What follows is a table of 8 crystals that contain lithium. The volume per atom, Young's modulus and elastic constant C12 given for each were calculated in Quantum ESPRESSO with PBE.

\begin{tabular}{lrrrr}
\hline
crystal & structure & volume per atom (Å³) & Young's modulus (GPa) & C12 (GPa) \\
\hline
LiHF2 & R-3m & 8.867 & 53.1 & 21.1 \\
LiF & wurtzite & 10.314 & 57.9 & 41.7 \\
LiBF4 & P-43m & 10.367 & 43.2 & 23.1 \\
LiCl & rock salt & 17.081 & 50.6 & 21.8 \\
LiIn2Pd & Heusler & 18.256 & 69.5 & 61.1 \\
LiBr & wurtzite & 25.656 & 18.7 & 15.6 \\
SrLi4Se2Br2 & P4/mmm & 26.065 & 27.9 & 14.0 \\
SrLi4Te2Br2 & P4/mmm & 30.078 & 17.0 & 7.8 \\
\hline
\end{tabular}

On the whole, the Young's modulus is higher where the elastic constant C12 is higher. This is a tendency, not a strict law. Compare LiBF4 with LiHF2. The elastic constant C12 is 23.1 GPa for LiBF4 and 21.1 GPa for LiHF2, so that of LiBF4 is higher. Even so, the Young's modulus of LiBF4, 43.2 GPa, is lower than that of LiHF2, 53.1 GPa. The elastic constant C12 spans a range from 7.8 GPa for SrLi4Te2Br2 up to 61.1 GPa for LiIn2Pd. Averaged over the 3 crystals that contain bromine, the elastic constant C12 comes to 12.5 GPa, compared with 33.8 GPa for the rest.